## Surface energy and mean nearest-neighbour distance across films that contain tungsten

This section reports the surface energy and mean nearest-neighbour distance of 17 films that contain tungsten. The values were computed at the PET-OMat-S level using UPET.

| crystal | crystal structure | film | surface energy (J/m²) | mean nearest-neighbour distance (Å) |
|---|---|---|---|---|
| TiAl2W3C2(11-20) | P3m1 | 6.0 Å | 2.50 | 2.203 |
| VWO4(100) | Cmmm | 6.6 Å | 1.50 | 1.895 |
| ZnWO4(001) | P2/c | 4.9 Å | 0.73 | 1.833 |
| TiW4(100) | C2/m | 12.8 Å | 3.35 | 2.639 |
| W3Mo2(001) | C2/m | 10.0 Å | 3.20 | 2.652 |
| Cr2WSi6(001) | C222 | 12.8 Å | 1.63 | 2.452 |
| WP(100) | Pnma | 5.8 Å | 2.12 | 2.454 |
| WMo8(100) | I4/mmm | 9.4 Å | 3.15 | 2.641 |
| RuWO4(001) | P-42_1m | 5.7 Å | 1.80 | 1.873 |
| W2Mo(100) | C2/m | 19.1 Å | 3.53 | 2.704 |
| AgW3(111) | Cu3Au type | 4.6 Å | 2.08 | 2.638 |
| W2Mo3(100) | C2/m | 3.5 Å | 3.07 | 2.493 |
| WSi2(001) | I4/mmm | 11.8 Å | 2.27 | 2.568 |
| NiW(110) | P4/mmm | 5.6 Å | 2.83 | 2.583 |
| HfWC(11-20) | P3m1 | 7.7 Å | 2.75 | 2.107 |
| TiWO4(100) | Imm2 | 4.0 Å | 0.42 | 1.853 |
| Ni2WMo2(100) | C2/m | 11.9 Å | 2.74 | 2.565 |

The mean nearest-neighbour distance ranges from 1.833 Å for ZnWO4(001) to 2.704 Å for W2Mo(100). Where the surface energy is higher, the mean nearest-neighbour distance is mostly larger too.

The tendency does not hold for HfWC(11-20) and AgW3(111). Of the two, HfWC(11-20) has the higher surface energy, at 2.75 J/m² compared with 2.08 J/m². Its mean nearest-neighbour distance, however, is smaller: 2.107 Å compared with 2.638 Å. The surface energy hardly separates HfWC(11-20) (2.75 J/m²) from Ni2WMo2(100) (2.74 J/m²). The mean nearest-neighbour distance does, with 2.107 Å against 2.565 Å.